For 13 crystals of space group Pmmm, we calculated the mean nearest-neighbour distance and formation energy. The calculations used PBEsol and were carried out in the unnamed plane-wave code.

| crystal | mean nearest-neighbour distance (Å) | formation energy (eV/atom) |
|---|---|---|
| NiAgW2 | 2.577 | 0.44 |
| InFe3Ir4 | 2.576 | 0.13 |
| CoCuAuSn | 2.654 | 0.03 |
| Sn3Sb | 3.039 | 0.00 |
| Ta4Si3Ge | 2.578 | −0.25 |
| Al6Cu5Pt | 2.574 | −0.32 |
| Al4NiPt2Ru | 2.557 | −0.84 |
| Cs2Pb2Br3Cl3 | 3.087 | −1.48 |
| Y3Sc4GaN8 | 2.260 | −1.64 |
| Mg2ZnCuO4 | 2.087 | −1.83 |
| Ba2YCu3O7 | 2.066 | −1.90 |
| HfNbVMoO8 | 1.991 | −2.53 |
| HfTiNb2O8 | 2.007 | −2.92 |

In most cases, the crystals with the higher formation energy also show the larger mean nearest-neighbour distance. InFe3Ir4 and Cs2Pb2Br3Cl3 go against this tendency. InFe3Ir4 has the higher formation energy, 0.13 eV/atom against −1.48 eV/atom. Yet its mean nearest-neighbour distance is smaller, 2.576 Å against 3.087 Å. Of all the crystals here, Cs2Pb2Br3Cl3 has the largest mean nearest-neighbour distance, at 3.087 Å. HfNbVMoO8 has the smallest, at 1.991 Å. Not all of these crystals are known to be makeable. Calculations of this kind cannot settle that, and some exist only on paper.